Calculated density of states near the Fermi level and maximum shift of a host atom for point defects in crystals that contain titanium

Computed values of the density of states near the Fermi level and maximum shift of a host atom are given for 8 point defects in crystals that contain titanium. We used PBEsol within VASP.

| crystal | crystal structure | defect | DOS within 0.4 eV of the Fermi level (states/eV per atom) | max. shift of a host atom (Å) |
|---|---|---|---|---|
| Hf3TiC4 | Pmmm | Ti vacancy, cell of 31 atoms | 0.25 | 0.2 |
| HfTi2WO8 | Cmm2 | Hf-on-Ti antisite (site 1 of 2), cell of 24 atoms | 0.41 | 0.1 |
| Ti3TaSi4 | Pmmm | Si-on-Ta antisite, cell of 32 atoms | 0.57 | 0.2 |
| Sr2TiNbO6 | P4/mmm | O vacancy (next to 2 Ti), cell of 29 atoms | 0.31 | 0.1 |
| TiPdSi2 | Pmn2_1 | Ti vacancy, cell of 31 atoms | 0.44 | 0.4 |
| ZrTiN2 | R-3m | Ti-on-Zr antisite, cell of 32 atoms | 0.38 | 0.1 |
| ZrTiSi2 | P2_1/m | Si vacancy (next to 2 Si, 3 Ti and 4 Zr), cell of 31 atoms | 0.51 | 0.1 |
| Ti2AlC | P6_3/mmc | Ti-on-Al antisite, cell of 32 atoms | 0.53 | 0.0 |

The density of states near the Fermi level and the maximum shift of a host atom show no clear relation in this table.